Each row of the table is one of 10 silicon vacancies. The columns hold outward shift of the neighbours and defect formation energy, and these were computed in VASP with PBEsol.

```
crystal   crystal structure                                                defect  mean outward shift of neighbours (Å)  defect formation energy (eV)
LaMg4Si3             P4/mmm            Si vacancy (8-fold site), cell of 31 atoms                                 -0.09                         1.154
NiPdSi4                R-3m           Si vacancy (10-fold site), cell of 23 atoms                                 -0.03                         0.693
SiGe2Sn3               P3m1                          Si vacancy, cell of 23 atoms                                 -0.47                         0.080
ZrCo2Si2             I4/mmm                          Si vacancy, cell of 24 atoms                                 -0.15                         3.851
Si3SnO8                Immm            Si vacancy (site 1 of 2), cell of 35 atoms                                  0.16                        13.762
Si7Ge                    R3            Si vacancy (site 1 of 3), cell of 31 atoms                                 -0.41                         1.466
Si3GeSn2               P3m1  Si vacancy (next to 3 Ge and 1 Si), cell of 23 atoms                                 -0.55                         1.626
SrCaSi                 Pnma                          Si vacancy, cell of 23 atoms                                  0.06                         2.509
HfPtSi         half-Heusler                          Si vacancy, cell of 23 atoms                                  0.08                         3.873
HfSi3O8                C2/m            Si vacancy (site 2 of 2), cell of 23 atoms                                  0.15                        14.016
```

For the outward shift of the neighbours, the two ends of the range are the Si vacancy in Si3SnO8 and the Si vacancy in Si3GeSn2. The Si vacancy in Si3SnO8 sits at the top with 0.16 Å, and the Si vacancy in Si3GeSn2 sits at the bottom with -0.55 Å. Compare the columns for outward shift of the neighbours and defect formation energy. Where the outward shift of the neighbours is larger, the defect formation energy is mostly higher too.

The Si vacancy in NiPdSi4 and the Si vacancy in Si3GeSn2 go against this tendency. The Si vacancy in NiPdSi4 has the larger outward shift of the neighbours of the two (-0.03 Å and -0.55 Å), but its defect formation energy of 0.693 eV is lower than that of the Si vacancy in Si3GeSn2, which is 1.626 eV. For the outward shift of the neighbours, a mean of -0.48 Å holds for the 3 crystals that contain germanium, and a mean of 0.03 Å for the others.

We treat the defects as neutral. Each energy assumes that atoms are exchanged with the pure elements.